We report the maximum gap near the Fermi level and maximum atomic spin moment of 8 scandium vacancies. Every value results from a calculation with HSE06 in VASP. We relax all crystal structures with r2SCAN before these calculations.

| crystal | crystal structure | defect | max. gap near the Fermi level (eV) | max. spin moment of an atom (μB) |
|---|---|---|---|---|
| Sc3Ga2InN6 | Cm | Sc vacancy (site 2 of 3), cell of 23 atoms | 1.3 | 0.49 |
| Sc5InN6 | P-3m1 | Sc vacancy (site 3 of 3), cell of 47 atoms | 1.4 | 0.15 |
| ScN | zinc blende | Sc vacancy, cell of 31 atoms | 1.4 | 0.46 |
| ScInN2 | C2/m | Sc vacancy (site 2 of 2), cell of 23 atoms | 1.6 | 0.35 |
| ScAlCu2O4 | P-3m1 | Sc vacancy, cell of 31 atoms | 1.8 | 0.29 |
| ScGaN2 | R-3m | Sc vacancy, cell of 27 atoms | 2.0 | 0.31 |
| MgScGaO4 | R3m | Sc vacancy, cell of 27 atoms | 2.5 | 0.66 |
| LuScB2O6 | R-3 | Sc vacancy, cell of 39 atoms | 5.0 | 0.35 |

Of all entries, the Sc vacancy in LuScB2O6 shows the largest maximum gap near the Fermi level, at 5.0 eV, while the Sc vacancy in Sc3Ga2InN6 shows the smallest maximum gap near the Fermi level, at 1.3 eV. In this set, the maximum gap near the Fermi level does not follow the maximum atomic spin moment in any evident way.